For 11 crystals of space group C2, the table gives the formation energy, density and band gap, all calculated in VASP at the PBEsol level.

```
crystal        formation energy (eV/atom)  density (g/cm³)  band gap (eV)
CuAsN2                               0.47            6.018            0.0
Cd2Si2Sb3As                          0.06            5.303            0.2
Sn9Pb                               -0.01            7.747            0.0
Ga5As2P3                            -0.37            4.663            1.2
CdSn2TeSe2                          -0.38            6.617            0.0
Sn4Pb6Te6Se3S                       -0.39            7.556            0.0
Zn6TeSe3S2                          -0.65            5.134            1.3
YScN2                               -1.93            5.261            0.0
TiGe4SnO12                          -1.94            4.521            3.1
Ge3SnF8                             -2.13            4.186            3.6
TiSi2GeO8                           -2.61            2.551            4.4
```

The formation energy and the density mostly move together, so a higher formation energy usually means a higher density. Compare Cd2Si2Sb3As with Sn4Pb6Te6Se3S. Although the formation energy of Cd2Si2Sb3As is higher (0.06 eV/atom against -0.39 eV/atom), its density is lower, at 5.303 g/cm³ against 7.556 g/cm³.